**Table of mean nearest-neighbour distance and formation energy: crystals that contain zirconium**

Using UPET, the mean nearest-neighbour distance and formation energy of 12 crystals that contain zirconium were calculated with PET-OMAD-S. The results are set out in the table below. Note the difference in kind: the mean atomic mass comes from the formula, not from the calculations.

| crystal | structure | mean nearest-neighbour distance (Å) | mean atomic mass (u) | formation energy (eV/atom) |
|---|---|---|---|---|
| ZrHf5N6 | C2/m | 2.233 | 89 | -1.948 |
| ZrTi3N4 | I4/mmm | 2.135 | 36 | -1.908 |
| Zr4TeSeN4 | C2/m | 2.302 | 63 | -1.664 |
| Zr8Te3SeN8 | Imm2 | 2.318 | 65 | -1.621 |
| Ba2ZrTiTe6 | P-3m1 | 2.972 | 118 | -1.128 |
| ZrZnN2 | P3m1 | 2.025 | 46 | -1.057 |
| ZrTiSn2S8 | C2/m | 2.483 | 53 | -0.891 |
| ZrHfSi4 | Amm2 | 2.561 | 64 | -0.717 |
| ZrTiC | R3m | 2.160 | 50 | -0.658 |
| ZrTiIr4 | F-43m | 2.716 | 151 | -0.522 |
| ZrTi2VSi2Ge2 | Pmmm | 2.578 | 55 | -0.484 |
| ZrTiTa2W2 | Pmma | 2.748 | 145 | 0.171 |

On the whole, the mean atomic mass is higher where the mean nearest-neighbour distance is larger, though the tendency is not without exceptions. An exception is ZrTi2VSi2Ge2: its mean nearest-neighbour distance is larger than that of ZrHf5N6 (2.578 Å against 2.233 Å), yet its mean atomic mass is lower (55 u against 89 u). Of all the crystals listed, Ba2ZrTiTe6 has the largest mean nearest-neighbour distance (2.972 Å) and ZrZnN2 the smallest (2.025 Å).